## Calculated volume per atom, effective electron mass and formation energy of crystals of four elements

Listed here are 10 crystals of four elements with their volume per atom, effective electron mass and formation energy. The values were calculated with PBEsol, using VASP 6.6.1.

| crystal | volume per atom (Å³) | electron mass (mₑ) | formation energy (eV/atom) |
|---|---|---|---|
| Zn6TeSe3S2 (P2) | 20.00 | 0.1 | -0.4974 |
| AlGaBi2O6 (P-6m2) | 13.12 | 0.3 | -1.7699 |
| SrMgFeH6 (F-43m) | 9.12 | 0.9 | -0.4216 |
| Al2CdTe2Se2 (P1) | 28.40 | 0.2 | -0.5380 |
| Sr2ZrTiO6 (P4/mbm) | 12.73 | 0.6 | -3.3350 |
| KNaGeF6 (F-43m) | 15.08 | 0.7 | -2.7411 |
| Al3InSn2O8 (Cm) | 13.47 | 0.3 | -2.2100 |
| Sc2ZnGeO6 (P-6m2) | 11.27 | 0.4 | -2.5172 |
| Li8GeSnO8 (Amm2) | 10.05 | 0.6 | -1.9928 |
| BaZrSn2O7 (Imma) | 13.42 | 0.3 | -2.3821 |

The volume per atom and the effective electron mass broadly move in opposite directions: where the former is larger, the latter is usually smaller. The tendency does not hold for KNaGeF6 and AlGaBi2O6. With a volume per atom of 15.08 Å³, KNaGeF6 exceeds AlGaBi2O6 (13.12 Å³), while its effective electron mass of 0.7 mₑ is larger than the 0.3 mₑ of AlGaBi2O6. Among the entries, 6 crystals contain oxygen. Their mean volume per atom is 12.34 Å³, while that of the others is 18.15 Å³. No crystal in the table exceeds the volume per atom of Al2CdTe2Se2, which is 28.40 Å³, and none falls below that of SrMgFeH6, which is 9.12 Å³.